**Calculated values of substitution energy and change in volume per atom for arsenic-doped crystals**

The table lists the substitution energy and change in volume per atom of 13 arsenic-doped crystals, which we calculate with PET-OMAD-S+D3(BJ) in UPET.

```
crystal      crystal structure                                                                 defect  substitution energy (eV)  change in volume (%)
Si7Ge2C3                    Cm                                             As-doped, cell of 36 atoms                      0.09                  0.16
AlP                zinc blende                                             As-doped, cell of 54 atoms                      0.34                  0.38
Hg4Te3S                  P-43m                                             As-doped, cell of 32 atoms                      0.77                 −1.50
TaP                     I4_1md                                             As-doped, cell of 36 atoms                      0.94                  0.58
Bi2Sb2Se3S3                R3m                                             As-doped, cell of 30 atoms                      1.08                 −0.93
MgZnCdTe3               P6_3mc                                             As-doped, cell of 36 atoms                      1.35                 −1.19
Mo2SeS3                   P3m1                                             As-doped, cell of 24 atoms                      1.62                  0.59
WMo3S8                    Pmm2                                             As-doped, cell of 24 atoms                      1.74                  0.60
HfSe2                CdI2 type  As-doped, −0.75% biaxial strain in the (0001) plane, cell of 27 atoms                      1.87                 −0.21
Cd2SeS                    R-3m                                             As-doped, cell of 28 atoms                      2.00                  0.78
CuInS2                   I-42d                                             As-doped, cell of 32 atoms                      2.32                  1.47
CdS                zinc blende                                             As-doped, cell of 32 atoms                      2.46                  0.81
Zn3Hg2S5                   R3m                                             As-doped, cell of 30 atoms                      2.58                  0.91
```

As-doped Hg4Te3S gives the smallest change in volume per atom we find in this table, −1.50 %, while As-doped CuInS2 gives the largest change in volume per atom, 1.47 %. Sorting the rows by change in volume per atom shows that the substitution energy mostly grows along with it, so a larger change in volume per atom tends to mean a higher substitution energy. As-doped AlP and As-doped MgZnCdTe3 go against this tendency: As-doped AlP has the larger change in volume per atom (0.38 % against −1.19 %), yet its substitution energy is lower, 0.34 eV against 1.35 eV.